# Computed mean nearest-neighbour distance and Fermi velocity of selected crystals of space group Cmmm

For 10 crystals of space group Cmmm, the mean nearest-neighbour distance and Fermi velocity given here were calculated with LAK, using VASP. The mean atomic mass is included for comparison. It follows from the formula and was not calculated.

| crystal | mean nearest-neighbour distance (Å) | mean atomic mass (u) | mean Fermi velocity (×10⁵ m/s) |
|---|---|---|---|
| TaW3 | 2.749 | 183 | 6.958 |
| NbW | 2.812 | 138 | 6.457 |
| TaNb | 2.916 | 137 | 5.317 |
| TiAl3 | 2.746 | 32 | 5.089 |
| TiTaSi2 | 2.586 | 71 | 4.714 |
| TiNbSi2 | 2.589 | 49 | 4.667 |
| TiMo | 2.712 | 72 | 4.277 |
| NbCo2Mo | 2.680 | 77 | 4.201 |
| TiVSi2 | 2.528 | 39 | 3.581 |
| TiCo2Mo | 2.628 | 65 | 3.422 |

TaNb shows the largest mean nearest-neighbour distance in the table (2.916 Å), while the smallest belongs to TiVSi2 (2.528 Å). In general, the Fermi velocity tends to be higher where the mean nearest-neighbour distance is larger, though not in every case. For NbCo2Mo (mean nearest-neighbour distance 2.680 Å, Fermi velocity 4.201 ×10⁵ m/s) and TiTaSi2 (mean nearest-neighbour distance 2.586 Å, Fermi velocity 4.714 ×10⁵ m/s), the tendency fails: the larger mean nearest-neighbour distance belongs to NbCo2Mo, yet its Fermi velocity is lower. The mean nearest-neighbour distance shows no steady rise or fall along TiVSi2 2.528 Å, TiNbSi2 2.589 Å, TiTaSi2 2.586 Å, although only one element changes, moving down its group.